Calculations with sX-LDA in VASP supplied the band gaps shown below for 9 crystals that contain phosphorus. Before these calculations, the structures were relaxed with r2SCAN. Mean atomic masses are derived from the formulae, not from the calculations.

```
crystal	structure	mean atomic mass (u)	band gap (eV)
Sr2Au2AsP	P-6m2	112.51	0.000
Ba2Sr2P2O	I4/mmm	75.41	0.867
Ga3SbAsP	Imm2	72.80	0.702
RuPSe	P2_1/c	70.34	0.509
LaZnPO	R-3m	62.82	1.714
InB2SbP2	P3m1	53.36	0.000
GaB2SbP2	P3m1	45.84	0.551
GaAlP2	I-42d	39.66	1.896
Al3InPN3	Pm	33.60	0.179
```

No consistent connection between the band gap and the mean atomic mass can be seen among these crystals. These calculations say nothing about whether each crystal can be prepared, and some of them exist only on paper.